Calculated degree of spin polarisation near the Fermi level and net spin moment per atom of crystals that contain nickel

Using SIESTA at the PBEsol level, we have calculated the degree of spin polarisation near the Fermi level and net spin moment per atom of 10 crystals that contain nickel. The results are collected in the table below. Structural relaxation was carried out beforehand at the PBE level. The mean atomic mass listed in the table is obtained from the composition alone and not from the calculations.

```
crystal	structure	degree of spin polarisation (%)	net moment per atom (μB)	mean atomic mass (u)
CoNiPt2	Pmmm	58.1	0.84	126.95
BaCoNiAs2	I-4m2	17.4	0.19	80.96
CoNiRu2	P-6m2	10.8	0.20	79.94
CoNiCu	I4mm	64.5	0.75	60.39
Fe2Ni3	I4/mmm	69.0	1.52	57.55
Fe4Co3Ni	Cmmm	69.7	2.14	57.36
Fe3CoNi2	C2/m	61.1	1.78	57.31
MnFeNi2	P4/mmm	43.0	1.90	57.04
CoNiO2	R-3m	98.3	0.25	37.41
K2NiAgF6	Fm-3m	72.5	0.10	35.87
```

On the whole, the data show an inverse tendency, with a lower degree of spin polarisation near the Fermi level mostly found alongside a higher mean atomic mass. CoNiCu and MnFeNi2 run counter to this tendency. The mean atomic mass of CoNiCu (60.39 u) exceeds that of MnFeNi2 (57.04 u), whereas the degree of spin polarisation near the Fermi level of CoNiCu (64.5 %) is higher than that of MnFeNi2 (43.0 %). CoNiO2 shows the highest degree of spin polarisation near the Fermi level of the set (98.3 %). At the other end lies CoNiRu2, with 10.8 %.